The table below lists the mean nearest-neighbour distance and density of 20 crystals of space group R-3m, as calculated with PET-OMat-S in UPET 0.3.1.

\begin{tabular}{lrr}
\hline
crystal & mean nearest-neighbour distance (Å) & density (g/cm³) \\
\hline
LaCo2Si & 2.4883 & 6.8 \\
Ta4VC5 & 2.1982 & 12.8 \\
ZrNb3N4 & 2.2390 & 7.8 \\
NbVC2 & 2.1492 & 6.8 \\
ZnNiO2 & 2.1309 & 6.6 \\
SnPb4Se3S2 & 3.0279 & 7.3 \\
Ni3Cu3Sn2 & 2.5819 & 9.2 \\
Ni3Au & 2.5036 & 12.0 \\
Ni2PtSi4 & 2.3668 & 7.3 \\
Zr2Ru3N5 & 2.1626 & 8.8 \\
Li2Mn3NiO8 & 1.9443 & 4.2 \\
ZrTi2WC4 & 2.2029 & 8.0 \\
GdYSb2 & 3.1161 & 6.7 \\
Ta2Ag3W3 & 2.7998 & 15.1 \\
Sb & 2.9502 & 6.3 \\
Li2HCl & 2.3183 & 1.6 \\
GaInAs2 & 2.7395 & 6.4 \\
FeCo6 & 2.4810 & 8.8 \\
Ti3Nb2N5 & 2.1443 & 6.5 \\
BaHfAs2 & 2.9002 & 7.2 \\
\hline
\end{tabular}

Knowing the mean nearest-neighbour distance of a crystal in the table gives little indication of its density. The mean nearest-neighbour distance ranges from 1.9443 Å for Li2Mn3NiO8 to 3.1161 Å for GdYSb2.

Not every crystal considered here is necessarily one that can be made, because calculations of this kind do not show this, and some exist only on paper.